# Calculated ionisation energy, minimum direct gap, mean nearest-neighbour distance and electron affinity for films that contain tantalum

The table holds calculated ionisation energy, minimum direct gap, mean nearest-neighbour distance and electron affinity. It covers 11 films that contain tantalum. The calculations used r2SCAN in VASP.

| crystal | crystal structure | film | ionisation energy (eV) | minimum direct gap (eV) | mean nearest-neighbour distance (Å) | electron affinity (eV) |
|---|---|---|---|---|---|---|
| TaAs(100) | I4_1md | 3.5 Å | 4.989 | 0.243 | 2.5198 | 4.76 |
| TaTlS3(010) | Pnma | 5.2 Å | 6.463 | 1.542 | 2.3804 | 4.93 |
| NaTaN2(11-20) | R-3m | 7.8 Å | 3.800 | 1.144 | 2.1170 | 2.66 |
| Mg2TaN3(010) | C2/m | 9.2 Å | 4.665 | 0.818 | 2.0446 | 3.85 |
| TaC(110) | zinc blende | 6.8 Å | 4.329 | 0.329 | 2.0273 | 4.04 |
| TaRhO4(110) | I4_1md | 7.1 Å | 6.854 | 0.759 | 1.9215 | 6.11 |
| TaSiC2(11-20) | R3m | 6.4 Å | 4.337 | 0.540 | 1.8836 | 4.02 |
| Ta2ZnO6(001) | P4_2/mnm | 4.6 Å | 8.187 | 1.220 | 1.8598 | 6.97 |
| Ta2O5(001) | C2/c | 8.0 Å | 8.675 | 3.465 | 1.8449 | 5.25 |
| TaAlO4(100) | C2/m | 5.8 Å | 7.967 | 4.943 | 1.8361 | 3.13 |
| TaVO5(010) | P2_1/m | 7.4 Å | 6.927 | 2.021 | 1.7701 | 4.99 |

The minimum direct gap and the ionisation energy tend to rise together. A larger minimum direct gap usually comes with a higher ionisation energy. Compare NaTaN2(11-20) and TaAs(100). The minimum direct gap of NaTaN2(11-20) is larger: 1.144 eV against 0.243 eV. But its ionisation energy is lower: 3.800 eV against 4.989 eV. Crystals that contain oxygen: 5 entries, mean minimum direct gap 2.482 eV. All others: mean minimum direct gap 0.769 eV.